### Densities of states near the Fermi level of crystals of space group C2

LDA calculations in VASP 6.6.1 give the densities of states near the Fermi level of the 7 crystals of space group C2 listed here. Relaxation of the structures was done separately, with PBEsol. The mean atomic mass is not a calculated result but follows from the formula.

```
crystal     mean atomic mass (u)  DOS within 0.2 eV of the Fermi level (states/eV per atom)
TiVSi2Ge2                  50.04                                                       0.36
TiNiSi2Ge2                 51.33                                                       0.53
TiNbSi2Ge2                 57.03                                                       0.28
ZrNiSi2Ge2                 58.56                                                       0.50
HfTiSi3Ge                  63.87                                                       0.35
TiTaSi2Ge2                 71.71                                                       0.29
ZrPtSi2Ge2                 81.29                                                       0.51
```

The highest density of states near the Fermi level in the table belongs to TiNiSi2Ge2, 0.53 states/eV per atom, the lowest to TiNbSi2Ge2, 0.28 states/eV per atom. Here the mean atomic mass says little about the density of states near the Fermi level. The series TiVSi2Ge2 0.36 states/eV per atom, TiNbSi2Ge2 0.28 states/eV per atom, TiTaSi2Ge2 0.29 states/eV per atom replaces one element by the next in its group, yet the density of states near the Fermi level follows no single direction.